### Calculated density of states near the Fermi level and formation energy of crystals that contain hafnium

Here we list 6 crystals that contain hafnium together with their density of states near the Fermi level and formation energy. The values are results of PBE calculations that we run in CP2K 2026.2.

```
crystal	structure	DOS within 0.2 eV of the Fermi level (states/eV per atom)	formation energy (eV/atom)
ZrHf2WN4	P-3m1	0.48	-1.1095
Zr4Hf3Si	Pmm2	1.04	-0.0881
Sr2HfRuO6	I4/m	0.28	-2.6174
HfVSi2	Pmmm	0.71	-0.3211
Hf2TiTaSi4	Pmm2	0.57	-0.4107
Hf2In3Au3	Amm2	0.50	-0.2255
```

At the top of the range for formation energy stands Zr4Hf3Si with −0.0881 eV/atom. At the bottom stands Sr2HfRuO6 with −2.6174 eV/atom. As a rule, where the density of states near the Fermi level is higher, the formation energy is higher too.

The tendency does not hold for HfVSi2 and Hf2In3Au3. With 0.71 states/eV per atom against 0.50 states/eV per atom, HfVSi2 has the higher density of states near the Fermi level, yet its formation energy (−0.3211 eV/atom) is lower than that of Hf2In3Au3 (−0.2255 eV/atom). For the 3 crystals that contain silicon, the mean formation energy is −0.2733 eV/atom. For all others it is −1.3175 eV/atom.